### Electron mean free path at 300 K and maximum zone-centre phonon frequency without LO shift for a set of crystals that contain boron

This table gives the electron mean free path at 300 K and maximum zone-centre phonon frequency without LO shift for 11 crystals that contain boron. The values come from calculations with PBEsol, done in the unnamed plane-wave code.

| crystal | electron mean free path at 300 K (nm) | max. phonon at Γ, no LO shift (cm⁻¹) |
|---|---|---|
| YPt6B2 (P6/mmm) | 16.5 | 650.99 |
| TiNbB (P3m1) | 3.7 | 588.20 |
| TiB2 (P6/mmm) | 41.2 | 900.60 |
| Mo2BAs (P-6m2) | 7.5 | 615.91 |
| ZrHfB2 (P4/mmm) | 7.8 | 557.26 |
| YB2 (P6/mmm) | 10.0 | 624.19 |
| Ti2AlB (P6_3/mmc) | 3.8 | 615.79 |
| MoB (Cmcm) | 6.4 | 702.22 |
| MgB2 (P6/mmm) | 19.5 | 693.84 |
| SrPt6B2 (P6/mmm) | 19.3 | 647.27 |
| TiTaB2 (P4/mmm) | 15.9 | 634.22 |

The table shows a link between the two properties. A higher maximum zone-centre phonon frequency without LO shift mostly comes with a longer electron mean free path at 300 K. Compare MoB with TiTaB2. The maximum zone-centre phonon frequency without LO shift is higher for MoB (702.22 cm⁻¹) than for TiTaB2 (634.22 cm⁻¹). Still, the electron mean free path at 300 K of MoB is shorter, at 6.4 nm against 15.9 nm. At the top of the range in electron mean free path at 300 K stands TiB2, with 41.2 nm. At the bottom stands TiNbB, with 3.7 nm.